Listed are 14 crystals of space group Imm2 and their effective electron mass, band gap and effective hole mass. The calculations used mBJ and were carried out in VASP 6.6.1. Before these calculations, the structures had been relaxed with r2SCAN. Unlike the other columns, the mean atomic mass needs no calculation. The formula fixes it.

| crystal | electron mass (mₑ) | band gap (eV) | mean atomic mass (u) | hole mass (mₑ) |
|---|---|---|---|---|
| Zn7SeS6 | 0.252 | 3.34 | 52 | 0.619 |
| AlIn2P3 | 0.168 | 2.20 | 58 | 0.337 |
| Al2GaSb2As | 0.202 | 1.15 | 74 | 0.206 |
| Mg4Cd3O7 | 0.404 | 2.98 | 39 | 1.806 |
| Zn3CdHgSe5 | 0.170 | 1.72 | 90 | 0.393 |
| Zn2HgSe2S | 0.177 | 1.61 | 87 | 0.406 |
| AlIn2As3 | 0.086 | 1.18 | 80 | 0.199 |
| HfSi2SnO8 | 0.407 | 4.73 | 40 | 1.868 |
| Si2GeSnO8 | 0.370 | 4.46 | 31 | 1.587 |
| SiGe2SnO8 | 0.324 | 3.64 | 35 | 1.652 |
| Na2Bi2S3O | 0.452 | 0.63 | 72 | 0.390 |
| YScAl2O6 | 1.880 | 4.95 | 28 | 1.450 |
| MgZn2Te3 | 0.191 | 2.66 | 90 | 0.380 |
| AlIn2Sb3 | 0.057 | 0.82 | 104 | 0.137 |

There is a broad trend in the table. A larger band gap tends to go with a larger effective hole mass, though not in every case. Compare AlIn2As3 with Na2Bi2S3O. With 1.18 eV against 0.63 eV, AlIn2As3 has the larger band gap. Its effective hole mass, however, is smaller, at 0.199 mₑ against 0.390 mₑ. Among these crystals, HfSi2SnO8 has the largest effective hole mass (1.868 mₑ) and AlIn2Sb3 the smallest effective hole mass (0.137 mₑ). In the series AlIn2P3 0.337 mₑ, AlIn2As3 0.199 mₑ, AlIn2Sb3 0.137 mₑ, only one element changes, moving down its group, and the effective hole mass decreases every time.